The table lists the gap between filled and empty levels and outward shift of the neighbours of 12 point defects in crystals that contain selenium, calculated with PBEsol in VASP.

| crystal | crystal structure | defect | gap between filled and empty levels (eV) | mean outward shift of neighbours (Å) |
|---|---|---|---|---|
| Zn5HgSe6 | Pm | Se vacancy (site 2 of 6), cell of 23 atoms | 0.86 | -0.221 |
| BiSeCl | Pnma | Cl vacancy, cell of 23 atoms | 0.00 | -0.146 |
| ZnIn2Se4 | I-4 | Zn-on-In antisite (site 1 of 2), cell of 35 atoms | 0.00 | -0.143 |
| Pt4TeSe4S3 | P3m1 | Pt-on-Se antisite (site 2 of 2), cell of 36 atoms | 0.20 | -0.069 |
| K3BaSe2Cl | P4/mmm | Se-on-Cl antisite, cell of 28 atoms | 0.00 | -0.054 |
| Bi2Sb2Te5Se | – | Bi vacancy, sheet, cell of 19 atoms | 0.00 | -0.016 |
| Pb2SeS | R-3m | S vacancy, +1.5% biaxial strain in the (0001) plane, cell of 27 atoms | 0.31 | -0.012 |
| SnPb2Se3 | P-3m1 | Sn vacancy, cell of 23 atoms | 0.00 | 0.002 |
| Tl8Te3SeS4 | Cmm2 | Se-on-S antisite (site 1 of 3), cell of 32 atoms | 0.00 | 0.018 |
| Zn4CdTe4Se | R3m | Cd-on-Te antisite (site 4 of 4), cell of 30 atoms | 0.00 | 0.045 |
| Mg4TeSe3 | Cm | Se-on-Mg antisite (site 2 of 4), cell of 32 atoms | 1.19 | 0.058 |
| InBiSe3 | – | Bi vacancy, sheet, cell of 19 atoms | 0.00 | 0.434 |

Sorting the table by outward shift of the neighbours leaves the gap between filled and empty levels without a clear pattern. Of the crystals listed, the Bi vacancy in InBiSe3 has the largest outward shift of the neighbours, at 0.434 Å, and the Se vacancy in Zn5HgSe6 the smallest, at -0.221 Å.